# Calculated volume per atom and maximum zone-centre phonon frequency without LO shift of crystals of space group P6/mmm

For 11 crystals of space group P6/mmm, the table gives the volume per atom and maximum zone-centre phonon frequency without LO shift as calculated with PET-MAD-S 1.6 in UPET. The mean atomic mass is not a result of the calculations but follows from the formula.

```
crystal   volume per atom (Å³)  mean atomic mass (u)  max. phonon at Γ, no LO shift (cm⁻¹)
RbC8                    13.355                  20.2                                  1104
LiHgC12                 12.287                  25.1                                  1232
WO3                     14.905                  58.0                                   955
WS3                     27.090                  70.0                                   453
LaRu3Si2                16.668                  83.0                                   396
LaGa2                   23.666                  92.8                                   218
WSe3                    31.193                 105.2                                   271
Ba2PtGe3                43.283                 114.6                                   256
Ta4Al3                  16.451                 115.0                                   537
BaSb2                   36.711                 127.0                                   103
LaIr3Ge2                17.805                 143.5                                   249
```

No crystal in the table exceeds the maximum zone-centre phonon frequency without LO shift of LiHgC12 (1232 cm⁻¹), and none falls below that of BaSb2 (103 cm⁻¹). On the whole, the volume per atom falls as the maximum zone-centre phonon frequency without LO shift rises, though not in every case.

The tendency does not hold for WS3 and LaIr3Ge2: the maximum zone-centre phonon frequency without LO shift of WS3 is higher (453 cm⁻¹ against 249 cm⁻¹), but its volume per atom, 27.090 Å³, is larger than that of LaIr3Ge2, 17.805 Å³. The comparison of WSe3 with LaGa2 runs counter to the tendency as well: a higher maximum zone-centre phonon frequency without LO shift, 271 cm⁻¹ as opposed to 218 cm⁻¹, goes with a volume per atom that is larger, 31.193 Å³ as opposed to 23.666 Å³. Along the series WO3 955 cm⁻¹, WS3 453 cm⁻¹, WSe3 271 cm⁻¹, in which one element moves down its group, the maximum zone-centre phonon frequency without LO shift falls at every step.